We consider here 9 crystals of two elements, whose band gap and mean nearest-neighbour distance were computed with LDA+U in Quantum ESPRESSO and are listed in the table that follows. Unlike the other columns, the mean atomic mass is fixed by the formula alone and was not calculated.

| crystal | structure | band gap (eV) | mean atomic mass (u) | mean nearest-neighbour distance (Å) |
|---|---|---|---|---|
| TiO2 | I4_1/amd | 2.275 | 26.6 | 1.9243 |
| ZnO | wurtzite | 1.214 | 40.7 | 1.9512 |
| HfS3 | P2_1/m | 0.841 | 68.7 | 2.3266 |
| TiS2 | Fd-3m | 0.000 | 37.3 | 2.4059 |
| CuBr | zinc blende | 1.416 | 71.7 | 2.4118 |
| CuI | zinc blende | 1.894 | 95.2 | 2.5613 |
| VBr2 | CdI2 type | 2.704 | 70.2 | 2.6115 |
| VI2 | CdI2 type | 2.397 | 101.6 | 2.8181 |
| MnI2 | CdI2 type | 2.229 | 102.9 | 2.8682 |

Taken as a whole, the table shows the mean nearest-neighbour distance increasing with the mean atomic mass, albeit not in every case. Compare ZnO with TiS2. With 40.7 u against 37.3 u, ZnO has a higher mean atomic mass, yet its mean nearest-neighbour distance of 1.9512 Å is smaller than the 2.4059 Å of TiS2. No crystal in the table exceeds MnI2 in mean nearest-neighbour distance (2.8682 Å), and none falls below TiO2 (1.9243 Å).